Degree of spin polarisation near the Fermi level, net spin moment per atom and Fermi velocity for a set of crystals of two elements

Calculations with r2SCAN in Quantum ESPRESSO gave the degree of spin polarisation near the Fermi level, net spin moment per atom and Fermi velocity of 18 crystals of two elements, which are listed in the table. The structures used here had first been relaxed with PBEsol.

```
crystal  structure  degree of spin polarisation (%)  net moment per atom (μB)  mean Fermi velocity (×10⁵ m/s)
CoO      rock salt                            100.0                     1.500                           0.912
NiPd         P-3m1                             79.7                     0.541                           2.319
Mn3Si        Fm-3m                             59.7                     1.767                           2.631
CoNi3         C2/m                             76.3                     0.970                           2.873
Ni2Pd    CdI2 type                             78.7                     0.611                           2.942
AlFe     CsCl type                             76.4                     1.005                           2.996
Ni2Pt        P-3m1                             76.2                     0.603                           3.234
Ni2Pt    CdI2 type                             75.7                     0.576                           3.297
Co3Ir         Pmm2                             38.6                     1.526                           3.439
CoNi2    CdI2 type                             74.2                     1.067                           3.538
BeCo     CsCl type                             74.9                     0.322                           3.562
FeSi      P6_3/mmc                             45.5                     1.013                           4.165
FeMo          Cmme                              0.2                     1.262                           4.612
CoPt        P4/mmm                             65.5                     1.248                           4.625
CuRh     CsCl type                             68.0                     0.585                           4.837
CoRh       WC type                             50.3                     1.371                           4.905
CoCu     NiAs type                             52.1                     0.922                           5.049
MnS      rock salt                             37.4                     2.419                           5.358
```

The degree of spin polarisation near the Fermi level was highest for CoO and lowest for FeMo, with values of 100.0 % and 0.2 %. Where the Fermi velocity was higher, the degree of spin polarisation near the Fermi level was mostly lower. An example that did not follow was CuRh against Co3Ir. The Fermi velocity was 4.837 ×10⁵ m/s for CuRh and 3.439 ×10⁵ m/s for Co3Ir, yet the degree of spin polarisation near the Fermi level of CuRh (68.0 %) was higher than that of Co3Ir (38.6 %). Likewise, Ni2Pt (CdI2 type) had a higher Fermi velocity than Mn3Si, 3.297 ×10⁵ m/s compared with 2.631 ×10⁵ m/s. Its degree of spin polarisation near the Fermi level, at 75.7 %, was nevertheless higher than the 59.7 % recorded for Mn3Si. The Fermi velocity was about the same for FeMo (4.612 ×10⁵ m/s) and CoPt (4.625 ×10⁵ m/s), while the degree of spin polarisation near the Fermi level was not: 0.2 % for FeMo, 65.5 % for CoPt. Averaged over the 3 crystals that contain iron, the degree of spin polarisation near the Fermi level was 40.7 %. For the remaining crystals the mean was 67.2 %.